Using Elk, the Fermi velocity and density of states near the Fermi level of the 14 crystals of the CsCl type collected in this table were computed with PBEsol. The geometries used here come from an earlier relaxation with r2SCAN. Mean atomic masses were obtained from the formulas and are not outputs of the calculations.

```
crystal	mean Fermi velocity (×10⁵ m/s)	mean atomic mass (u)	DOS within 0.2 eV of the Fermi level (states/eV per atom)
TaPt	4.478	188.0	1.358
AgW	3.772	145.9	1.266
NbPt	4.458	144.0	1.513
TaRu	3.081	141.0	1.523
LaCd	2.982	125.7	1.356
VPt	2.958	123.0	1.820
CdAg	14.985	110.1	0.261
ZrRu	6.664	96.1	0.312
TiRu	7.182	74.5	0.253
MgPd	7.840	65.4	0.453
AlRh	5.689	64.9	0.270
BePd	5.996	57.7	0.412
AlCu	8.891	45.3	0.315
AlNi	7.281	42.8	0.418
```

At the upper end of the range of density of states near the Fermi level lies VPt with 1.820 states/eV per atom, and at the lower end TiRu with 0.253 states/eV per atom. Moving to entries with a higher Fermi velocity, one usually finds that the density of states near the Fermi level is lower. An exception is MgPd: its Fermi velocity (7.840 ×10⁵ m/s) is higher than that of AlRh (5.689 ×10⁵ m/s), yet its density of states near the Fermi level, 0.453 states/eV per atom, is higher than that of AlRh (0.270 states/eV per atom). Each step down the group in VPt 1.820 states/eV per atom, NbPt 1.513 states/eV per atom, TaPt 1.358 states/eV per atom is accompanied by a decrease in the density of states near the Fermi level.